Each of the 14 crystals of space group Cm in the table has its minimum direct gap, density and volume per atom from a calculation with r2SCAN+D3(BJ), run in VASP.

```
crystal,minimum direct gap (eV),density (g/cm³),volume per atom (Å³)
Ga4SeS3,1.849,4.2,22.28
ZrSn2Se3S3,1.023,4.9,24.76
Zr4TeSe4S3,0.284,5.0,25.20
GaIn5Se4S2,0.948,5.1,27.69
AlIn2SbAs2,0.562,5.2,28.07
In4TeSe2S,0.843,5.3,30.46
PtSn3Se2S6,0.944,5.5,22.68
Mo2SeS3,1.605,5.5,18.46
Hf2Sn2Se5S3,1.457,6.1,24.79
Sb4Te4SeS,0.563,6.1,30.13
W2SnSe2S4,0.636,6.9,20.57
Bi3SbTe3Se3,0.398,7.2,31.48
W2MoSe3S3,1.661,7.6,19.33
WMoSe3S,1.482,7.6,19.91
```

Of all entries, Ga4SeS3 shows the largest minimum direct gap and Zr4TeSe4S3 the smallest minimum direct gap. Crystals with a larger volume per atom mostly have a smaller minimum direct gap. Compare In4TeSe2S with Zr4TeSe4S3: a larger volume per atom for In4TeSe2S (30.46 Å³ against 25.20 Å³) comes with a larger minimum direct gap (0.843 eV against 0.284 eV).